The table lists the change in volume per atom and distance to the site's neighbours of 7 point defects in crystals that contain tungsten, calculated with EAM in LAMMPS 22 Jul 2025.

```
crystal  crystal structure                      defect  change in volume (%)  mean distance to neighbours (Å)
W7Mo                 P-4m2                    14.3% Zr                  2.95                           3.0069
W                    Pm-3n                    6.25% Ti                  0.71                           2.9898
WMo2                  C2/m                    4.17% Pb                  2.27                           2.8340
W5Mo                  Cmmm                      20% Ta                  1.86                           2.7795
W2Mo                I4/mmm  Ti-doped, cell of 27 atoms                  0.33                           2.7502
W2Mo5                 C2/m  Ta-doped, cell of 28 atoms                  0.41                           2.7436
WMo3                  Immm                     3.7% Ta                  0.32                           2.7403
```

Crystals with a larger change in volume per atom mostly have a larger distance to the site's neighbours as well. The tendency fails for WMo2 with 4.17% Pb and W with 6.25% Ti. Although WMo2 with 4.17% Pb has the larger change in volume per atom, 2.27 % against 0.71 %, its distance to the site's neighbours of 2.8340 Å is smaller than the 2.9898 Å of W with 6.25% Ti. The largest change in volume per atom belongs to W7Mo with 14.3% Zr (2.95 %). The smallest belongs to WMo3 with 3.7% Ta (0.32 %).